Calculated mean nearest-neighbour distance and surface energy of films with (10-10) faces

This table gives mean nearest-neighbour distance and surface energy for 6 films with (10-10) faces, all values calculated with PBE in SIESTA 5.4.2.

```
crystal        crystal structure    film  mean nearest-neighbour distance (Å)  surface energy (J/m²)
LiAuSn(10-10)           P6_3/mmc   8.2 Å                               2.8377                   0.95
HfSiO4(10-10)             P6_3mc   5.1 Å                               1.7095                   0.46
PdSb(10-10)            NiAs type   3.6 Å                               2.7214                   0.70
ZnAl2(10-10)           CdI2 type  14.5 Å                               2.7288                   0.94
NiRu(10-10)                 R-3m   5.3 Å                               2.4989                   2.75
Zn(10-10)                    hcp   6.9 Å                               2.6388                   0.99
```

No consistent connection between surface energy and mean nearest-neighbour distance appears in the table. HfSiO4(10-10) has the smallest mean nearest-neighbour distance (1.7095 Å), and LiAuSn(10-10) the largest (2.8377 Å).